The table lists the electron affinity, ionisation energy, band gap and surface energy of 13 films with (11-20) faces, calculated with PBE in VASP.

| crystal | crystal structure | film | electron affinity (eV) | ionisation energy (eV) | band gap (eV) | surface energy (J/m²) |
|---|---|---|---|---|---|---|
| CsMgCl3(11-20) | P6_3/mmc | 7.5 Å | 2.0 | 6.771 | 4.744 | 0.13 |
| HfAl2PbO6(11-20) | P-3m1 | 5.2 Å | 2.7 | 4.755 | 2.016 | 0.57 |
| ScTlS2(11-20) | P6_3/mmc | 9.5 Å | 2.8 | 4.259 | 1.456 | 0.49 |
| Mg4CdS5(11-20) | R3m | 4.1 Å | 3.4 | 6.547 | 3.154 | 0.43 |
| TiSiC2(11-20) | P6_3mc | 8.1 Å | 3.6 | 4.235 | 0.616 | 1.94 |
| CaGa2GeTe(11-20) | P6_3mc | 8.5 Å | 3.7 | 4.004 | 0.292 | 0.53 |
| ZnCdTe2(11-20) | P3m1 | 11.3 Å | 3.8 | 5.320 | 1.515 | 0.15 |
| Al2GaSb3(11-20) | P3m1 | 8.8 Å | 4.0 | 4.751 | 0.751 | 0.50 |
| GeSnTeSe(11-20) | R3m | 8.5 Å | 4.0 | 4.779 | 0.763 | 0.20 |
| Si2GeSnC2(11-20) | P3m1 | 7.1 Å | 4.2 | 4.348 | 0.147 | 0.85 |
| Hf2SN2(11-20) | P6_3/mmc | 3.6 Å | 4.3 | 5.654 | 1.349 | 1.33 |
| ZnSiP2(11-20) | P3m1 | 7.6 Å | 4.6 | 5.163 | 0.530 | 0.45 |
| AlInCdO4(11-20) | R3m | 6.7 Å | 4.8 | 6.047 | 1.230 | 0.74 |

The largest band gap belongs to CsMgCl3(11-20) (4.744 eV), the smallest band gap to Si2GeSnC2(11-20) (0.147 eV). In most cases, a crystal whose band gap is larger also has a higher ionisation energy. An exception: ScTlS2(11-20), with a larger band gap than ZnSiP2(11-20) (1.456 eV against 0.530 eV), has an ionisation energy of 4.259 eV, which is lower than the 5.163 eV of ZnSiP2(11-20).